## Table of mean nearest-neighbour distance and formation energy for crystals that contain palladium

The table lists the mean nearest-neighbour distance and formation energy of 7 crystals that contain palladium, calculated with PET-OMat-S in UPET. The mean atomic mass is not a result of the calculations but follows from the formula.

\begin{tabular}{lrrr}
\hline
crystal & mean nearest-neighbour distance (Å) & formation energy (eV/atom) & mean atomic mass (u) \\
\hline
Ni2Pd (P6\_3/mmc) & 2.4470 & 0.1565 & 74.6 \\
Fe9NiPdPt (Pm) & 2.4999 & 0.0116 & 71.9 \\
In3Co3Ni2Pd4 (P3m1) & 2.6013 & -0.0660 & 88.7 \\
PdSbTe (P2\_13) & 2.7402 & -0.3779 & 118.6 \\
Nb2Pd3S8 (Pbam) & 2.3716 & -0.7042 & 58.6 \\
Ti2PdPtSiGe (Pmm2) & 2.5526 & -0.7714 & 83.0 \\
ZrHfPd6 (P4/mmm) & 2.8339 & -0.8437 & 113.5 \\
\hline
\end{tabular}

The mean nearest-neighbour distance ranges from 2.3716 Å for Nb2Pd3S8 to 2.8339 Å for ZrHfPd6. The mean atomic mass and the mean nearest-neighbour distance tend to increase together across the table. An exception is Ni2Pd: its mean atomic mass is higher than that of Fe9NiPdPt (74.6 u against 71.9 u), yet its mean nearest-neighbour distance is smaller (2.4470 Å against 2.4999 Å).